# Crystals that contain tungsten: elastic constant C12 and Fermi velocity

Unnamed-code calculations with r2SCAN gave the elastic constant C12 and Fermi velocity of the 11 crystals that contain tungsten in the table.

```
crystal	structure	C12 (GPa)	mean Fermi velocity (×10⁵ m/s)
WN	NiAs type	254.8	4.4
AlCuWMo	F-43m	194.6	5.6
TiAlIrW	F-43m	188.1	3.2
HfWN2	P-6m2	183.1	2.9
TiTaRuW	F-43m	176.2	4.7
TiTaW2	P4mm	172.4	4.3
TaVRuW	F-43m	163.1	3.2
TaNbRuW	F-43m	153.1	3.4
WP	WC type	136.7	7.0
HfWSi	P3m1	119.2	3.4
TiWGe2	P4mm	102.7	5.2
```

The table shows no clear relation between elastic constant C12 and Fermi velocity.